## The maximum shift of a host atom, outward shift of the neighbours and defect formation energy of point defects in crystals that contain nitrogen

The table below lists the maximum shift of a host atom, outward shift of the neighbours and defect formation energy of 9 point defects in crystals that contain nitrogen, all calculated with PET-OMat-S in UPET 0.3.1.

```
crystal     crystal structure                                                     defect  max. shift of a host atom (Å)  mean outward shift of neighbours (Å)  defect formation energy (eV)
In8As5N3                I-4m2                 As vacancy (site 1 of 2), cell of 31 atoms                            0.5                                -0.117                          1.12
Ge2SiN4                    Cc          Si-on-Ge antisite (site 2 of 2), cell of 28 atoms                            0.1                                -0.095                         -2.29
Li16Nb2N8O                R-3        Li vacancy (next to 6 Li and 4 N), cell of 26 atoms                            0.3                                -0.093                          2.29
Zr3TiN4                 Pm-3m                        Ti-on-Zr antisite, cell of 32 atoms                            0.1                                -0.044                          0.29
AlGaInN3                   Cm  N vacancy (next to 1 Al, 1 Ga and 2 In), cell of 35 atoms                            0.2                                -0.019                          1.78
Hf5CN4                   I4/m                          C-on-N antisite, cell of 30 atoms                            0.0                                -0.019                          1.34
ScInN2                   R-3m                                N vacancy, cell of 27 atoms                            0.1                                 0.014                          2.27
HfSi2N4                   R3m                 N vacancy (next to 3 Si), cell of 27 atoms                            0.2                                 0.047                          3.48
Zr5HfN6                  C2/m                 Zr vacancy (site 2 of 3), cell of 23 atoms                            0.1                                 0.088                          2.69
```

On the whole, the outward shift of the neighbours rises with the defect formation energy. One departure concerns the Li vacancy in Li16Nb2N8O and the C-on-N antisite in Hf5CN4. With 2.29 eV, the Li vacancy in Li16Nb2N8O has a higher defect formation energy than the C-on-N antisite in Hf5CN4 with 1.34 eV, but its outward shift of the neighbours is smaller: -0.093 Å compared with -0.019 Å. Splitting the table, we find a mean defect formation energy of 2.50 eV for the 3 crystals that contain hafnium and of 0.91 eV for all others. The Li vacancy in Li16Nb2N8O (2.29 eV) and the N vacancy in ScInN2 (2.27 eV) match closely in defect formation energy. Their outward shift of the neighbours, however, is -0.093 Å and 0.014 Å, respectively. The defect formation energy ranges from -2.29 eV for the Si-on-Ge antisite in Ge2SiN4 to 3.48 eV for the N vacancy in HfSi2N4. Defect energies are for neutral defects, with atoms exchanged with the pure elements.